We calculated the maximum atomic spin moment and gap between filled and empty levels of 8 phosphorus vacancies. The method was HSE06, and the program was VASP 6.6.1. The results are in the table. We did not relax the structures here. That had been done earlier with PBE.

```
crystal	crystal structure	defect	max. spin moment of an atom (μB)	gap between filled and empty levels (eV)
As4P3Br3	–	P vacancy (site 2 of 3), sheet, cell of 29 atoms	0.2	0.78
Al2Ga3InP6	P3m1	P vacancy (site 4 of 6), cell of 35 atoms	0.1	0.00
Al4As3P	Pmm2	P vacancy, cell of 31 atoms	0.1	0.22
In2AsP	R3m	P vacancy, cell of 27 atoms	0.1	0.03
AlIn3P4	Pmm2	P vacancy (next to 4 In), cell of 31 atoms	0.1	0.18
Mg2ZnAsP	P3m1	P vacancy, cell of 29 atoms	0.1	0.00
AlP	zinc blende	P vacancy, cell of 53 atoms	0.0	0.00
InP	zinc blende	P vacancy, cell of 31 atoms	0.0	0.00
```

We saw a tendency in the table. Where the gap between filled and empty levels was larger, the maximum atomic spin moment was mostly larger too.